The table below lists the elastic constant C44, mean nearest-neighbour distance and elastic constant C13 of 15 crystals of space group P-62m, all calculated with PET-OMat-S in UPET.

| crystal | C44 (GPa) | mean nearest-neighbour distance (Å) | C13 (GPa) |
|---|---|---|---|
| Cs3NbAl2Si3 | 9.2 | 3.0046 | 6.6 |
| Y3Te3N | 13.0 | 2.5860 | 23.8 |
| SrLiP | 37.8 | 2.8969 | 26.3 |
| LaMgTl | 40.1 | 3.1480 | 29.7 |
| V3As2Se3 | 10.6 | 2.5131 | 33.2 |
| MgAgP | 12.1 | 2.6391 | 49.7 |
| Ti3Nb3SiGe2 | 100.8 | 2.6127 | 117.4 |
| PdPtP | 11.8 | 2.3835 | 123.6 |
| VPtSi | 99.0 | 2.4507 | 131.5 |
| VPdSi | 103.2 | 2.4769 | 131.9 |
| VNiSi | 134.6 | 2.3630 | 145.3 |
| NbMnB | 195.2 | 2.2910 | 157.6 |
| PdWSi | 132.7 | 2.4521 | 177.8 |
| AlRuW | 76.2 | 2.5170 | 184.9 |
| NbRuB | 162.5 | 2.3675 | 226.0 |

Elastic constant C13 and elastic constant C44 tend to move together here. The crystals with a higher elastic constant C13 mostly show a higher elastic constant C44. PdPtP and LaMgTl go against this. PdPtP has the higher elastic constant C13 of the two (123.6 GPa against 29.7 GPa), yet its elastic constant C44 is lower: 11.8 GPa against 40.1 GPa. The same thing happens with V3As2Se3 and Y3Te3N. With 33.2 GPa, V3As2Se3 has the higher elastic constant C13 (against 23.8 GPa for Y3Te3N), but its elastic constant C44 is lower: 10.6 GPa against 13.0 GPa. The highest elastic constant C44 belongs to NbMnB (195.2 GPa), the lowest to Cs3NbAl2Si3 (9.2 GPa). Here one element moves down its group (VNiSi 134.6 GPa, VPdSi 103.2 GPa, VPtSi 99.0 GPa), and the elastic constant C44 keeps falling.